This section reports the volume per atom and net spin moment per atom of 9 crystals that contain iridium. The values were calculated with SIESTA 5.4.2, using vdW-DF-cx.

| crystal | volume per atom (Å³) | net moment per atom (μB) |
|---|---|---|
| TiMnIr2Br12 (C2) | 26.669 | 0.312 |
| Li2IrO3 (C2/m) | 12.911 | 0.167 |
| Na4IrRuO6 (C2) | 11.350 | 0.250 |
| Co7Ir (Fmmm) | 11.005 | 1.368 |
| TiIrBr6 (C2/c) | 26.285 | 0.125 |
| LiIrF6 (R-3) | 12.629 | 0.250 |
| Co2AgIr (P4/mmm) | 13.100 | 1.104 |
| MnIrBr6 (C2/c) | 26.280 | 0.500 |
| Al3CoNiIr (P3m1) | 12.433 | 0.000 |

Of the crystals listed, TiMnIr2Br12 has the largest volume per atom, 26.669 Å³, and Co7Ir has the smallest volume per atom, 11.005 Å³. No clear relation between net spin moment per atom and volume per atom is apparent in this table. Separating the 3 crystals that contain bromine from the others gives mean volumes per atom of 26.411 Å³ and 12.238 Å³, respectively.

It cannot be concluded from these calculations that all of the crystals can be prepared, and some of them exist only on paper.